Calculated values: band gap and effective electron mass of crystals that contain strontium

Calculation setup: SCAN, code VASP 6.6.1. The table gives band gap and effective electron mass for 6 crystals that contain strontium. The structures had been relaxed with PBEsol beforehand. Unlike the other columns, mean atomic mass follows from the formula and was not calculated.

| crystal | structure | band gap (eV) | mean atomic mass (u) | electron mass (mₑ) |
|---|---|---|---|---|
| SrCaSn2O6 | P4/mmm | 2.228 | 46 | 0.23 |
| SrIn2P2 | P6_3/mmc | 0.732 | 76 | 0.10 |
| Sr2ZrPbO6 | Pmm2 | 1.296 | 57 | 0.30 |
| NaSr2BrO6 | Fm-3m | 1.451 | 37 | 0.53 |
| Sr2Nb2O7 | Cmc2_1 | 3.096 | 43 | 0.97 |
| NaSr2IO6 | Fm-3m | 3.181 | 42 | 0.50 |

Band gap ranges from 0.732 eV for SrIn2P2 to 3.181 eV for NaSr2IO6. Band gap and mean atomic mass run against each other here: a larger band gap mostly comes with a lower mean atomic mass. Sr2Nb2O7 goes against this: its band gap is larger than that of NaSr2BrO6 (3.096 eV against 1.451 eV), yet its mean atomic mass is higher (43 u against 37 u).